# Point defects in crystals that contain hafnium compared by gap between filled and empty levels and distance to the site's neighbours

The gap between filled and empty levels and distance to the site's neighbours listed here for 8 point defects in crystals that contain hafnium are calculated values (r2SCAN+D3(BJ), the unnamed code).

<table>
<tr><th>crystal</th><th>crystal structure</th><th>defect</th><th>gap between filled and empty levels (eV)</th><th>mean distance to neighbours (Å)</th></tr>
<tr><td>HfO2</td><td>Pca2_1</td><td>F-doped, cell of 24 atoms</td><td>0.00</td><td>2.271</td></tr>
<tr><td>HfTiO4</td><td>I-4m2</td><td>V-doped, cell of 30 atoms</td><td>0.00</td><td>1.948</td></tr>
<tr><td>Hf2SeS3</td><td>P3m1</td><td>P-doped, cell of 24 atoms</td><td>0.00</td><td>2.534</td></tr>
<tr><td>ZrHfO4</td><td>P-4m2</td><td>12.5% Y</td><td>0.00</td><td>2.245</td></tr>
<tr><td>HfNb3O6</td><td>R-3</td><td>As-doped, cell of 40 atoms</td><td>0.28</td><td>2.502</td></tr>
<tr><td>HfS3</td><td>P2_1/m</td><td>Sb-doped, cell of 32 atoms</td><td>0.29</td><td>2.870</td></tr>
<tr><td>HfSn2SeS5</td><td>P3m1</td><td>Te-doped, cell of 36 atoms</td><td>0.48</td><td>2.839</td></tr>
<tr><td>HfS2</td><td>CdI2 type</td><td>Se-doped, cell of 27 atoms</td><td>1.35</td><td>2.663</td></tr>
</table>

In this table, a larger gap between filled and empty levels usually comes with a larger distance to the site's neighbours. Not every pair fits. Although the gap between filled and empty levels of Se-doped HfS2 is larger than that of Sb-doped HfS3 (1.35 eV, 0.29 eV), its distance to the site's neighbours, 2.663 Å, is smaller than the 2.870 Å of Sb-doped HfS3. Crystals that contain sulfur (4 in the table) average 0.53 eV in gap between filled and empty levels, while the others average 0.07 eV.